The following table summarizes the longitudinal speed of sound and estimated Vickers hardness calculated for 15 crystals that contain tin, where every calculation used MACE-MPA-0 in MACE 0.3.16.

```
crystal       structure  longitudinal speed of sound (km/s)  estimated Vickers hardness (GPa)
SiGe3Sn2           P3m1                                4.18                               3.4
SiGe7Sn2            R3m                                4.47                               4.4
Ge11Sn             P3m1                                4.75                               5.5
Si2GeSn           P-4m2                                5.13                               4.5
Si9Sn5              R3m                                5.26                               4.2
SnC         zinc blende                                5.42                               7.3
Si3Sn              R-3m                                5.63                               4.6
Si7GeSn2             Cm                                5.78                               5.1
Si11Sn               Cm                                6.50                               5.0
SiSn2C3          Cmc2_1                                6.51                              11.3
Si9Ge2Sn           P31m                                6.66                               7.0
SiGe3Sn2N8           Pm                                6.74                               8.3
Ge3Sn3N8           Imm2                                6.80                              14.6
Si5SnC6            P31m                                9.64                              20.4
Si7SnC8           F-43m                               10.00                              20.7
```

Among the crystals in the table, Si7SnC8 has the highest longitudinal speed of sound (10.00 km/s), whereas SiGe3Sn2 has the lowest (4.18 km/s). The estimated Vickers hardness and the longitudinal speed of sound tend to increase together, so that crystals whose estimated Vickers hardness is higher mostly show a higher longitudinal speed of sound.

This trend does not hold for every pair, however. Of Ge11Sn and Si3Sn, Ge11Sn has the higher estimated Vickers hardness (5.5 GPa against 4.6 GPa), yet its longitudinal speed of sound (4.75 km/s) is lower than that of Si3Sn (5.63 km/s). The 4 crystals that contain carbon have a mean longitudinal speed of sound of 7.89 km/s, while the remaining ones average 5.63 km/s.